Below are the minimum optical phonon frequency, density and maximum zone-centre phonon frequency without LO shift for 14 crystals that contain nitrogen. All values are my own calculations, done with PET-OMat-S in UPET 0.3.1.

| crystal | structure | min. optical phonon at Γ (cm⁻¹) | density (g/cm³) | max. phonon at Γ, no LO shift (cm⁻¹) |
|---|---|---|---|---|
| Sn2CN4 | Pm | -700.0 | 5.55 | 1263.6 |
| Sc2Ga3BN6 | Cm | -392.4 | 4.77 | 977.5 |
| Sc2Al3BN6 | Cm | -392.3 | 3.38 | 966.6 |
| Zr2W3N5 | I4/mmm | -201.9 | 12.06 | 620.8 |
| TiMoN2 | C2 | -173.7 | 7.22 | 603.4 |
| CdSiN2 | R-3m | -144.3 | 4.36 | 1197.2 |
| Sc3AlInN5 | I4mm | -136.2 | 5.07 | 757.4 |
| ZrHfV4N6 | C2/m | -120.4 | 7.71 | 640.5 |
| Li6I3N | I4/m | -78.2 | 3.34 | 583.7 |
| Sc4GaN5 | I4/m | 60.5 | 4.71 | 552.8 |
| Ba2NCl | R-3m | 63.3 | 4.69 | 321.5 |
| TiMo2N3 | P-3m1 | 92.7 | 7.83 | 567.7 |
| ZrHf2TiN4 | I4/mmm | 109.9 | 10.11 | 522.4 |
| YSc7N8 | P2/m | 133.2 | 4.48 | 635.8 |

As a rule in this table, a higher maximum zone-centre phonon frequency without LO shift goes together with a lower minimum optical phonon frequency. I note YSc7N8 against Sc4GaN5 as an exception: the maximum zone-centre phonon frequency without LO shift is 635.8 cm⁻¹ vs. 552.8 cm⁻¹, so the maximum zone-centre phonon frequency without LO shift of YSc7N8 is higher, while its minimum optical phonon frequency, 133.2 cm⁻¹, is higher than the 60.5 cm⁻¹ I get for Sc4GaN5. I get the highest minimum optical phonon frequency for YSc7N8, at 133.2 cm⁻¹, and the lowest minimum optical phonon frequency for Sn2CN4, at -700.0 cm⁻¹.

Reading the phonon table: any frequency given with a minus sign is really an imaginary one. A structure with such a mode is not stable in this form. Calculations of this kind leave open whether all these crystals can be made. Some of them exist only on paper.